Band gap and volume per atom of crystals of space group R3m

We calculate the band gap and volume per atom of 9 crystals of space group R3m with revPBE in GPAW and collect the values in the table below. We obtain the mean atomic mass from the formula, not from the calculations.

| crystal | mean atomic mass (u) | band gap (eV) | volume per atom (Å³) |
|---|---|---|---|
| GePb2C | 124.76 | 0.000 | 26.6 |
| FeAuSe2 | 102.69 | 0.000 | 25.0 |
| GaInSbAs | 95.31 | 0.000 | 30.4 |
| KNbO3 | 36.00 | 2.796 | 13.8 |
| AlInSbAs | 84.62 | 0.000 | 30.3 |
| MgZnO2 | 30.42 | 1.649 | 12.6 |
| GaAlSb2 | 85.06 | 0.164 | 30.6 |
| Si6SnC | 37.40 | 0.000 | 19.4 |
| Si6GeSn | 44.98 | 0.297 | 22.9 |

A larger volume per atom tends to go with a higher mean atomic mass. GaAlSb2 and GePb2C go against this tendency: GaAlSb2 has the larger volume per atom (30.6 Å³ against 26.6 Å³), yet its mean atomic mass is lower (85.06 u against 124.76 u). A further counterexample comes from AlInSbAs and FeAuSe2. The volume per atom of AlInSbAs (30.3 Å³) exceeds that of FeAuSe2 (25.0 Å³), yet AlInSbAs has a mean atomic mass of 84.62 u, which is lower than the 102.69 u of FeAuSe2.